Crystals of two elements: mean nearest-neighbour distance, formation energy and density from calculation

The mean nearest-neighbour distance, formation energy and density shown for these 13 crystals of two elements are calculated values, obtained with PBE in SIESTA 5.4.2. Unlike the other columns, the mean atomic mass comes straight from the formula rather than from the calculations.

```
crystal,structure,mean atomic mass (u),mean nearest-neighbour distance (Å),formation energy (eV/atom),density (g/cm³)
SnO2,P6_222,50.2,1.9788,-1.06,3.604
Ag2O,CdI2 type,77.2,2.3389,-0.01,8.614
Cu2Ru,antifluorite,76.1,2.4864,0.99,8.005
Cu5Pt,P2/m,85.5,2.5475,-0.07,11.227
Li3Au,Fm-3m,54.4,2.7134,-0.40,5.879
ZrSi,NiAs type,59.7,2.7543,-0.51,4.782
AgPt3,Cmmm,173.3,2.7839,0.00,18.064
Al3Sn,Pm-3n,49.9,2.8107,0.24,4.073
CdAs,rock salt,93.7,2.8428,0.11,6.770
LaIr2,cubic Laves,174.5,2.8953,-0.70,14.973
LaPt,Cmcm,167.0,3.0592,-1.14,10.926
Cd7Sn,P4/mmm,113.2,3.1368,0.00,8.274
GaPb,CsCl type,138.5,3.2613,0.07,8.611
```

Sorting the table by density reveals a broad trend: crystals with a higher density mostly have a higher mean atomic mass too. Cu5Pt and GaPb do not fit the pattern. The density of Cu5Pt, 11.227 g/cm³, is higher than that of GaPb, 8.611 g/cm³, but its mean atomic mass is lower: 85.5 u versus 138.5 u. Although its atoms are heavier, GaPb is less dense than Cu5Pt. Its volume per atom of 26.70 Å³, against 12.64 Å³ for Cu5Pt, accounts for this fully, since density is mean atomic mass over volume per atom. Ag2O and CdAs also go against the trend: Ag2O has the higher density, 8.614 g/cm³ against 6.770 g/cm³, yet its mean atomic mass is lower than that of CdAs, 77.2 u against 93.7 u. CdAs has heavier atoms than Ag2O, yet it is the less dense crystal. The explanation lies in the volume per atom, 22.97 Å³ for CdAs and 14.89 Å³ for Ag2O. Dividing the mean atomic mass by this larger volume gives CdAs the lower density. No other crystal in the table reaches the density of AgPt3, 18.064 g/cm³, and none falls below that of SnO2, 3.604 g/cm³. Averaged over the 3 crystals that contain platinum, the density comes to 13.406 g/cm³. For the others it is 7.359 g/cm³. Ag2O and GaPb have nearly the same density, 8.614 g/cm³ and 8.611 g/cm³, yet their mean atomic masses differ clearly: 77.2 u against 138.5 u.